The following table gives lattice parameter c and volume per atom for 7 crystals of the WC type, as calculated by the unnamed code at the r2SCAN+SOC level. Mean atomic masses are obtained from the formulas and are independent of the calculations.

| crystal | mean atomic mass (u) | c (Å) | volume per atom (Å³) |
|---|---|---|---|
| ZrTe | 109 | 3.8691 | 24.262 |
| TaP | 106 | 3.3167 | 15.765 |
| RuMo | 99 | 4.4283 | 14.528 |
| WP | 107 | 3.1944 | 14.448 |
| MoP | 63 | 3.1811 | 14.418 |
| TaN | 97 | 2.8830 | 10.756 |
| WN | 99 | 2.8958 | 10.182 |

Crystals with a larger lattice parameter c tend to have a larger volume per atom. One exception: lattice parameter c is 4.4283 Å for RuMo and 3.8691 Å for ZrTe, while volume per atom is 14.528 Å³ for RuMo and 24.262 Å³ for ZrTe, so the volume per atom of RuMo is smaller despite its larger lattice parameter c. Volume per atom: maximum 24.262 Å³ for ZrTe, minimum 10.182 Å³ for WN.